The table below lists the minimum direct gap and ionisation energy of 8 films with (11-20) faces, as calculated with BLYP in SIESTA 5.4.2. The underlying structures are those obtained from an earlier relaxation with PBE.

```
crystal            crystal structure             film  minimum direct gap (eV)  ionisation energy (eV)
Na3I2Cl(11-20)                 P-3m1            4.4 Å                      3.9                     5.5
Si3Ge(11-20)                     R3m  3.9 Å, H-capped                      2.3                     4.8
Cd2HgSeS2(11-20)                P3m1            6.4 Å                      1.5                     5.3
CdPbSeS(11-20)                   R3m            4.2 Å                      1.9                     5.0
YAlO3(11-20)                    R-3c            8.0 Å                      4.0                     6.1
ZnGeN2(11-20)                    R3m            4.8 Å                      0.8                     5.3
Pb4TeSeS2(11-20)                 R3m           11.0 Å                      1.0                     4.3
Ga2InSb2As(11-20)               P3m1            8.8 Å                      0.7                     4.3
```

- The minimum direct gap ranges from 0.7 eV for Ga2InSb2As(11-20) to 4.0 eV for YAlO3(11-20).
- A higher ionisation energy is usually accompanied by a larger minimum direct gap in this table.
- Not every pair follows the trend. ZnGeN2(11-20), whose ionisation energy is higher than that of Si3Ge(11-20) (5.3 eV versus 4.8 eV), has a minimum direct gap of 0.8 eV, which is smaller than the 2.3 eV found for Si3Ge(11-20).